Crystals of space group F-43m and their calculated elastic constant C44 and elastic constant C11

For 13 crystals of space group F-43m, I computed the elastic constant C44 and elastic constant C11 with MACE 0.3.16 at the MACE-MPA-0 level, and the results are collected in the following table.

| crystal | C44 (GPa) | C11 (GPa) |
|---|---|---|
| TiTaNi4 | 109.20 | 300 |
| ZrNi4Cu | 93.09 | 272 |
| TiCrCo4 | 87.41 | 265 |
| AlNi2Au | 76.69 | 150 |
| ErNi4Ag | 72.76 | 217 |
| NbCo4Mo | 69.47 | 301 |
| LiMgPtSn | 59.79 | 103 |
| AlCdNiCu | 49.85 | 90 |
| InAgAuPd | 48.92 | 95 |
| InNi2Ag | 46.58 | 109 |
| CuAgPtSn | 32.28 | 103 |
| Au4PbBi | 18.23 | 93 |
| SiSn6O8 | 17.76 | 32 |

Of the crystals in the table, NbCo4Mo has the highest elastic constant C11 (301 GPa) and SiSn6O8 the lowest (32 GPa). A higher elastic constant C11 usually goes together with a higher elastic constant C44 in this table. The tendency does not hold for NbCo4Mo and TiCrCo4. The elastic constant C11 is 301 GPa for NbCo4Mo and 265 GPa for TiCrCo4, so it is higher for NbCo4Mo, whereas the elastic constant C44 of NbCo4Mo (69.47 GPa) is lower than that of TiCrCo4 (87.41 GPa). With an elastic constant C11 of 300 GPa, TiTaNi4 is close to NbCo4Mo at 301 GPa. Their elastic constants C44, 109.20 GPa and 69.47 GPa, are clearly different. The mean elastic constant C11 is 79 GPa for the 3 crystals that contain tin and 189 GPa for the others.